Calculated values: minimum direct gaps of crystals of space group C2/c

We calculated the minimum direct gaps of 10 crystals of space group C2/c with HSE06@PBE in GPAW. The table collects the results. Structural relaxation was carried out beforehand with PBEsol. Unlike the other columns, the mean atomic mass follows directly from the formula.

```
crystal	mean atomic mass (u)	minimum direct gap (eV)
CaZnSi2O6	25.8	6.39
Ca2TeO5	36.0	4.42
YNbO4	41.0	5.75
Y2GeO5	41.3	5.91
TaAlO4	45.3	5.33
Sr2TeO5	47.9	4.35
SbO2	51.3	3.35
PbSeO4	58.4	4.75
Ba2TeO5	60.3	4.14
CsSbO2	71.7	3.45
```

The minimum direct gap ranges from 3.35 eV for SbO2 to 6.39 eV for CaZnSi2O6. Crystals with a larger minimum direct gap tend to have a lower mean atomic mass. Compared with Ca2TeO5, Y2GeO5 has the larger minimum direct gap (5.91 eV against 4.42 eV), yet its mean atomic mass is higher, at 41.3 u against 36.0 u.